Calculated surface energy and mean nearest-neighbour distance of films with (0001) faces

The surface energy and mean nearest-neighbour distance were calculated for 11 films with (0001) faces. The method is MACE-MPA-0. The program is MACE 0.3.16.

| crystal | crystal structure | film | surface energy (J/m²) | mean nearest-neighbour distance (Å) |
|---|---|---|---|---|
| Si3N4(0001) | P6_3/m | 4.4 Å | 2.65 | 1.673 |
| Fe2Ni(0001) | CdI2 type | 12.1 Å | 2.57 | 2.396 |
| Co(0001) | P6_3/mmc | 18.2 Å | 2.24 | 2.457 |
| GaRu3(0001) | P6_3/mmc | 10.8 Å | 1.99 | 2.645 |
| NbSi2(0001) | P6_222 | 8.8 Å | 1.95 | 2.585 |
| Zr(0001) | hcp | 7.7 Å | 1.45 | 3.100 |
| LuAl3(0001) | P6_3/mmc | 6.9 Å | 1.11 | 2.845 |
| ZnAg3(0001) | P6_3/mmc | 11.6 Å | 0.72 | 2.875 |
| La(0001) | hcp | 6.0 Å | 0.51 | 3.495 |
| Na3P(0001) | P6_3/mmc | 8.8 Å | 0.35 | 2.920 |
| LiHg3(0001) | P6_3/mmc | 7.2 Å | 0.32 | 3.162 |

The mean nearest-neighbour distance and the surface energy tend to move in opposite directions. A larger mean nearest-neighbour distance mostly goes with a lower surface energy. The tendency does not hold for Zr(0001) and ZnAg3(0001). The mean nearest-neighbour distance of Zr(0001) is larger (3.100 Å, against 2.875 Å for ZnAg3(0001)). Its surface energy is higher (1.45 J/m², against 0.72 J/m²).

The largest value of the surface energy is 2.65 J/m², for Si3N4(0001). The smallest is 0.32 J/m², for LiHg3(0001). For Zr(0001), the mean nearest-neighbour distance is 3.100 Å and the surface energy is 1.45 J/m². For LiHg3(0001), they are 3.162 Å and 0.32 J/m². So the mean nearest-neighbour distance matches closely, but the surface energy clearly differs.